Crystals that contain vanadium: maximum atomic spin moment and volume per atom

The values in the table are computed ones: the maximum atomic spin moment and volume per atom of 8 crystals that contain vanadium, from PBEsol runs in VASP 6.6.1.

```
crystal     structure  max. spin moment of an atom (μB)  volume per atom (Å³)
Li2VSe2          I222                             1.983                 20.27
VAg2PbO4        P-6m2                             1.118                 15.51
Ta2VMn3Sn2       Amm2                             1.882                 15.49
TaVSe2O2         Cmmm                             1.381                 15.36
Ti2V3Ge3     P6_3/mcm                             0.743                 14.61
MgVO3            Cmcm                             0.992                 13.86
V7Fe6            R-3m                             0.874                 11.69
ZrVN2            Imm2                             0.409                 10.36
```

A larger maximum atomic spin moment is usually found in the crystals with a larger volume per atom, although not in every case. Compare VAg2PbO4 with Ta2VMn3Sn2. Although VAg2PbO4 has a larger volume per atom (15.51 Å³ versus 15.49 Å³), its maximum atomic spin moment is smaller (1.118 μB versus 1.882 μB). Among these crystals, ZrVN2 has the smallest volume per atom, 10.36 Å³, while Li2VSe2 has the largest volume per atom, 20.27 Å³. VAg2PbO4 and Ta2VMn3Sn2 have almost the same volume per atom, 15.51 Å³ and 15.49 Å³, but their maximum atomic spin moment differs clearly, 1.118 μB against 1.882 μB.